The following table gives calculated values for the effective electron mass and band gap of 10 crystals of four elements. The calculations were carried out in the unnamed plane-wave code with r2SCAN. These calculations start from crystal structures that had been relaxed with PBE. Only the mean atomic mass is not a calculated quantity here, as it follows from the formula.

| crystal | mean atomic mass (u) | electron mass (mₑ) | band gap (eV) |
|---|---|---|---|
| Al3Ga2InAs6 (P1) | 65.40 | 0.10 | 1.202 |
| Hf3GeSn2N8 (Pm) | 68.40 | 0.34 | 1.413 |
| InGaZnO4 (R3m) | 44.85 | 0.21 | 1.582 |
| MgAlInS4 (Imma) | 42.05 | 0.36 | 2.057 |
| Sc2Al3CuO8 (P1) | 25.89 | 0.58 | 2.229 |
| ScAl2InN4 (Pm) | 33.72 | 0.27 | 2.537 |
| HfGe2SnO8 (Cm) | 47.54 | 0.35 | 2.740 |
| ZrSi4GeN8 (Pm) | 27.73 | 0.76 | 3.137 |
| Zr2HfSiO8 (Amm2) | 43.08 | 0.83 | 4.089 |
| BaSrHf2O6 (Pmm2) | 67.79 | 0.50 | 4.229 |

Among these crystals, the band gap is largest for BaSrHf2O6 and smallest for Al3Ga2InAs6, with values of 4.229 eV and 1.202 eV respectively. In most cases, a crystal whose band gap is larger also has an effective electron mass that is larger. The trend does not hold for ScAl2InN4 and MgAlInS4. Although the band gap of ScAl2InN4 is larger (2.537 eV compared with 2.057 eV), its effective electron mass of 0.27 mₑ is smaller than the 0.36 mₑ of MgAlInS4. One more exception can be observed. Here HfGe2SnO8 shows a larger band gap than Sc2Al3CuO8, with 2.740 eV against 2.229 eV, while the effective electron mass of HfGe2SnO8 (0.35 mₑ) is smaller than that of Sc2Al3CuO8 (0.58 mₑ). It is useful to divide the table into two groups. For the 4 crystals that contain indium, the mean band gap is 1.845 eV. For the other crystals it is 2.973 eV.